The table below lists the defect formation energy, gap between filled and empty levels and outward shift of the neighbours of 11 point defects in crystals that contain oxygen, all calculated with PBEsol in VASP.

```
crystal    crystal structure                                                                        defect  defect formation energy (eV)  gap between filled and empty levels (eV)  mean outward shift of neighbours (Å)
Ba2TiSnO6               Amm2                                    O vacancy (next to 2 Sn), cell of 29 atoms                           4.1                                       0.7                                −0.094
Sr2NiMoO6               I4/m                                                  Sr vacancy, cell of 39 atoms                           6.8                                       0.0                                 0.053
ZrHf2TiO8              I-42m                                     O vacancy (3-fold site), cell of 23 atoms                           6.0                                       0.5                                −0.028
MgZnO2                 I-42d        Mg vacancy, +0.75% biaxial strain in the (001) plane, cell of 31 atoms                           8.2                                       0.0                                 0.251
Na3SbO3                I-43m                                                   O vacancy, cell of 27 atoms                           4.3                                       1.2                                 0.012
ZrHf2SnO8               Pmmm                           O vacancy (next to 2 Hf and 1 Zr), cell of 23 atoms                           7.0                                       0.0                                −0.002
Cu7AgO4                 C2/m                                    Cu vacancy (site 4 of 4), cell of 35 atoms                           0.7                                       0.0                                −0.113
SrTiO3      cubic perovskite                                                   O vacancy, cell of 34 atoms                           5.2                                       0.0                                 0.149
ZnCdO2                 P-4m2  Zn-on-Cd antisite, −2.4% biaxial strain in the (001) plane, cell of 32 atoms                          −0.9                                       0.0                                −0.184
La2SeO2                P-3m1                                                   O vacancy, cell of 29 atoms                           6.4                                       0.3                                 0.107
Na3BiO4                 P2/c                                     O vacancy (4-fold site), cell of 31 atoms                           2.4                                       0.5                                 0.039
```

Of the crystals in the table, the Mg vacancy in MgZnO2 has the highest defect formation energy, 8.2 eV, and the Zn-on-Cd antisite in ZnCdO2 the lowest, −0.9 eV. Crystals with a higher defect formation energy mostly have a larger outward shift of the neighbours as well. A case that runs against it is the O vacancy in ZrHf2SnO8, whose defect formation energy of 7.0 eV exceeds the 5.2 eV of the O vacancy in SrTiO3, while its outward shift of the neighbours of −0.002 Å is smaller than the value for the O vacancy in SrTiO3, 0.149 Å. Another exception is found when we compare the O vacancy in ZrHf2TiO8 with the O vacancy in Na3BiO4. The defect formation energy of the O vacancy in ZrHf2TiO8 is higher, 6.0 eV against 2.4 eV, but its outward shift of the neighbours is smaller: −0.028 Å for the O vacancy in ZrHf2TiO8 and 0.039 Å for the O vacancy in Na3BiO4.

These are neutral defects. Their energies are for exchange of atoms with the pure elements.